# The density of states near the Fermi level, lattice parameter a and bulk modulus of crystals with the rock-salt structure

For 10 crystals with the rock-salt structure, we calculated the density of states near the Fermi level, lattice parameter a and bulk modulus with PBEsol, using GPAW. The results are collected in the table that follows.

| crystal | DOS within 0.2 eV of the Fermi level (states/eV per atom) | a (Å) | bulk modulus (GPa) |
|---|---|---|---|
| BAs | 0.4 | 4.5747 | 145 |
| TiAs | 0.7 | 5.1254 | 129 |
| AuS | 0.5 | 5.1989 | 125 |
| LuS | 0.4 | 5.3113 | 114 |
| ZrGe | 0.3 | 5.4092 | 120 |
| HgS | 0.4 | 5.4666 | 83 |
| LuSe | 0.5 | 5.5530 | 94 |
| ScTe | 0.7 | 5.7952 | 72 |
| LuTe | 0.5 | 5.9474 | 74 |
| YTe | 0.6 | 6.0713 | 70 |

The largest lattice parameter a belongs to YTe (6.0713 Å), while BAs has the smallest (4.5747 Å). Crystals with a higher bulk modulus tend to have a smaller lattice parameter a. Compare ZrGe and LuS: the bulk modulus is higher for ZrGe (120 GPa, against 114 GPa), while the lattice parameter a is larger (5.4092 Å, against 5.3113 Å). Consider LuS 5.3113 Å, LuSe 5.5530 Å, LuTe 5.9474 Å. As one element is replaced by the next heavier member of its group, the lattice parameter a increases each time. The 3 crystals that contain tellurium have a mean lattice parameter a of 5.9380 Å, while the rest average 5.2342 Å.